## Density of states near the Fermi level, band gap and mean nearest-neighbour distance of crystals of space group I-42m

Below are calculated density of states near the Fermi level, band gap and mean nearest-neighbour distance for 15 crystals of space group I-42m. Method: PBEsol, program: the unnamed code. No calculation is behind the mean atomic mass. It is read off the formula.

```
crystal     DOS within 0.2 eV of the Fermi level (states/eV per atom)  band gap (eV)  mean atomic mass (u)  mean nearest-neighbour distance (Å)
Al3GaSe4                                                        0.090            0.0                    58                               2.5666
SrNbAl2O6                                                       0.491            0.0                    33                               1.9746
Cu2AgSbSe4                                                      0.224            0.0                    84                               2.4325
SrCaTa2O6                                                       0.260            0.0                    59                               2.1243
Cu3SbSe4                                                        0.332            0.0                    79                               2.4046
ZnCu2PbSe4                                                      0.300            0.0                    89                               2.4345
Cu3SbS4                                                         0.265            0.0                    55                               2.2862
SrCaRu2O6                                                       0.617            0.0                    43                               2.0648
Ga2InCuTe4                                                      0.564            0.0                   104                               2.6437
AlCu2AgTe4                                                      0.612            0.0                    97                               2.5627
FeCu2SnSe4                                                      0.448            0.0                    77                               2.4011
LaLuTi2O6                                                       0.568            0.0                    51                               2.0619
SrLaTi2O6                                                       0.274            0.0                    42                               2.0823
SrLaNb2O6                                                       0.355            0.0                    51                               2.1427
SrRu2PbO6                                                       0.584            0.0                    59                               2.0893
```

Ga2InCuTe4 has the largest mean nearest-neighbour distance in the table at 2.6437 Å, and SrNbAl2O6 the smallest at 1.9746 Å. Mean nearest-neighbour distance and mean atomic mass tend to move together here. The crystals with a larger mean nearest-neighbour distance mostly show a higher mean atomic mass. Compare Al3GaSe4 and Cu3SbSe4: Al3GaSe4 has a mean nearest-neighbour distance of 2.5666 Å and Cu3SbSe4 one of 2.4046 Å, so Al3GaSe4 has the larger mean nearest-neighbour distance. Its mean atomic mass is lower, though: 58 u for Al3GaSe4, 79 u for Cu3SbSe4. A further exception: Cu3SbS4 has a larger mean nearest-neighbour distance than SrRu2PbO6 (2.2862 Å and 2.0893 Å), and still its mean atomic mass of 55 u is lower than the 59 u of SrRu2PbO6.